## Computed volume per atom and formation energy across crystals that contain yttrium

The table lists the volume per atom and formation energy of 18 crystals that contain yttrium, calculated with PBE+U in VASP 6.6.1.

\begin{tabular}{lrr}
\hline
crystal & volume per atom (Å³) & formation energy (eV/atom) \\
\hline
CsYNiF6 (Imma) & 18.8 & -3.452 \\
Y2Ga2Ni2O9 (Pbam) & 12.8 & -2.317 \\
Sr4Y2Fe2O9 (Fmmm) & 17.3 & -2.888 \\
Sr6Y2Cr4O15 (C2) & 14.9 & -2.913 \\
NaYVO4 (Pbcm) & 12.6 & -2.961 \\
Ca2YMn3O7 (Pmmm) & 13.4 & -2.609 \\
Ca6Y2Co4O15 (C2) & 14.1 & -2.669 \\
Gd3Y3Fe23 (R3m) & 15.1 & -0.032 \\
Y2MnSbO7 (Imma) & 12.5 & -2.961 \\
Ba2YNi3O7 (Pmmm) & 13.6 & -2.232 \\
YFeF6 (P4\_2/m) & 12.6 & -3.514 \\
Y2MnFeO6 (P2\_1/c) & 11.6 & -2.949 \\
LuY2Mn3O9 (P6\_3cm) & 12.6 & -3.083 \\
Y3V2Sb3O14 (C2) & 12.7 & -2.737 \\
NaYCr3O8 (P3m1) & 12.0 & -2.315 \\
EuY2O4 (spinel) & 16.9 & -3.752 \\
Y2CoAsO7 (Imma) & 11.6 & -2.718 \\
Y4Hf3MnO14 (R-3m) & 12.7 & -3.740 \\
\hline
\end{tabular}

Sr6Y2Cr4O15 and Gd3Y3Fe23 have nearly the same volume per atom, 14.9 Å³ and 15.1 Å³, but clearly different formation energies: −2.913 eV/atom and −0.032 eV/atom. Across the table, the volume per atom says little about the formation energy. Split by whether they contain oxygen, the crystals differ in mean volume per atom: 13.4 Å³ for those 15, 15.5 Å³ for the others.